The table that follows gathers 18 point defects in crystals that contain cobalt together with their distance to the site's neighbours and change in volume per atom. The values are not measured but calculated, with PET-OMAD-S as implemented in UPET.

```
crystal      crystal structure                                           defect  mean distance to neighbours (Å)  change in volume (%)
CoPtO2                    R-3m                       Sb-doped, cell of 28 atoms                             2.03                  4.95
Co3NiSi8                 Pm-3m                       As-doped, cell of 24 atoms                             2.34                  1.17
ZrCo6Ge6                P6/mmm                       Si-doped, cell of 39 atoms                             2.36                 −0.47
VCoSi             half-Heusler                       Ga-doped, cell of 24 atoms                             2.37                  0.79
TiBeCo2                Heusler                                            25% W                             2.40                  1.34
LiCo6P4                  P-6m2                                         12.5% Te                             2.43                  5.68
Co2Ni2Si7Ge               Fmm2                       Cu-doped, cell of 24 atoms                             2.43                  0.07
AlCo2Si2                 P-3m1                       In-doped, cell of 45 atoms                             2.46                  1.54
AlCo                 CsCl type                                         6.25% Ru                             2.48                  1.20
TaCo3               Cu3Au type                       Nb-doped, cell of 32 atoms                             2.54                  0.01
Co3NiSi4                    R3                                           25% Al                             2.55                  2.29
TiTaCo6                 P4/mmm                       Hf-doped, cell of 32 atoms                             2.56                  0.70
CoNiSi2                 Pmn2_1  25% Sb, −1.5% biaxial strain in the (100) plane                             2.57                  9.27
InCoCuSb                Pmn2_1                       Mg-doped, cell of 32 atoms                             2.66                 −0.29
Al3CoNiRu                 P3m1                       Pb-doped, cell of 36 atoms                             2.76                  2.57
TiCo2              cubic Laves                       Hf-doped, cell of 24 atoms                             2.79                  1.33
Ti3Co2NiSi3               Amm2                       Hf-doped, cell of 36 atoms                             2.84                  1.04
Hf4CoIr3Sb4              P-43m                       Te-doped, cell of 24 atoms                             2.95                  0.22
```

For these crystals, distance to the site's neighbours and change in volume per atom seem to vary independently of one another. The largest distance to the site's neighbours in the table belongs to Te-doped Hf4CoIr3Sb4 and the smallest to Sb-doped CoPtO2. Although the distance to the site's neighbours of Nb-doped TaCo3 (2.54 Å) is close to that of CoNiSi2 with 25% Sb (2.57 Å), their changes in volume per atom differ markedly, at 0.01 % and 9.27 %.